The following table reports calculated entropy at 298 K, longitudinal speed of sound and maximum zone-centre phonon frequency without LO shift for 11 crystals that contain yttrium, obtained with PET-OMAD-S in UPET.

| crystal | entropy at 298 K (J/(K·mol of atoms)) | longitudinal speed of sound (km/s) | max. phonon at Γ, no LO shift (cm⁻¹) |
|---|---|---|---|
| YTaS4 (P2/c) | 30.24 | 4.74 | 427.60 |
| YRu2P2 (I4/mmm) | 26.56 | 6.26 | 449.71 |
| YCo2Si2 (I4/mmm) | 23.30 | 6.76 | 415.03 |
| YCd (CsCl type) | 45.82 | 3.67 | 127.17 |
| YB2 (P6/mmm) | 15.33 | 8.11 | 619.51 |
| Y2O3 (P-3m1) | 21.24 | 6.12 | 497.96 |
| YOF (R-3m) | 21.28 | 6.42 | 461.02 |
| YVO4 (I4_1/amd) | 19.36 | 6.81 | 888.66 |
| KYSe2 (R-3m) | 39.10 | 4.12 | 210.64 |
| YPd2Si2 (I4/mmm) | 30.69 | 5.34 | 442.67 |
| Y3GaN4 (P-4m2) | 21.58 | 5.62 | 599.64 |

The maximum zone-centre phonon frequency without LO shift and the entropy at 298 K are inversely correlated: where the maximum zone-centre phonon frequency without LO shift is higher, the entropy at 298 K is usually lower. Comparing YPd2Si2 and YCo2Si2 shows a deviation from this behaviour, since YPd2Si2 combines a higher maximum zone-centre phonon frequency without LO shift (442.67 cm⁻¹ against 415.03 cm⁻¹) with an entropy at 298 K that is higher (30.69 J/(K·mol of atoms) against 23.30 J/(K·mol of atoms)). The mean maximum zone-centre phonon frequency without LO shift is 615.88 cm⁻¹ among the 3 crystals that contain oxygen and 411.50 cm⁻¹ among the remaining ones.